### Calculated energy above the bulk and minimum direct gap of sheets that contain selenium

This table collects calculated energy above the bulk and minimum direct gap for 13 sheets that contain selenium, obtained with PBE+D3(BJ) in VASP.

| crystal | form | energy above the bulk (J/m²) | minimum direct gap (eV) |
|---|---|---|---|
| W4Se7S | 2 layers | 0.6 | 1.47 |
| TaNbWSe4S2 | single layer | 0.6 | 0.31 |
| W2Mo2SeS7 | single layer | 0.5 | 1.73 |
| ZnCd3Se4 | 3 layers | 0.5 | 1.16 |
| Zr3Se2S4 | single layer | 0.4 | 0.89 |
| ZnPbTeSe | 4 layers | 0.3 | 0.74 |
| Mo3Se5S | 3 layers | 0.6 | 1.15 |
| Ga5InTe5Se | single layer | 0.3 | 1.34 |
| SrSbSe3 | 2 layers | 0.3 | 1.60 |
| AlAuSe2 | 2 layers | 0.4 | 0.53 |
| W3SeS5 | 2 layers | 0.6 | 1.70 |
| HfSn2Se2S4 | single layer | 0.3 | 1.24 |
| HfSe2 | 5 layers | 0.5 | 1.38 |

The largest minimum direct gap in the table belongs to W2Mo2SeS7, at 1.73 eV, and the smallest to TaNbWSe4S2, at 0.31 eV. The energy above the bulk and the minimum direct gap appear unrelated across these crystals.